Volume per atom, band gap and lattice parameter c of crystals of space group P3m1 that contain oxygen

We ran PW91 calculations in VASP on 9 crystals of space group P3m1 that contain oxygen, and what you see in the table are the resulting volume per atom, band gap and lattice parameter c.

| crystal | volume per atom (Å³) | band gap (eV) | c (Å) |
|---|---|---|---|
| BaTiCO | 18.8 | 1.293 | 6.37 |
| HfMoCO | 11.5 | 0.000 | 5.95 |
| LaScO3 | 14.1 | 3.474 | 5.93 |
| LaAlO3 | 13.7 | 2.084 | 6.34 |
| BaSnCO | 21.1 | 0.000 | 6.65 |
| Ba3SrTaNbO9 | 16.0 | 3.173 | 7.76 |
| ZrHfTiO6 | 10.5 | 1.810 | 8.59 |
| ZrHfVO6 | 10.4 | 0.000 | 8.57 |
| ZrHfSnO6 | 11.1 | 2.537 | 9.04 |

So here the volume per atom doesn't follow the band gap in any obvious way. For the band gap, the 3 crystals that contain carbon give a mean of 0.431 eV, and all the others a mean of 2.180 eV.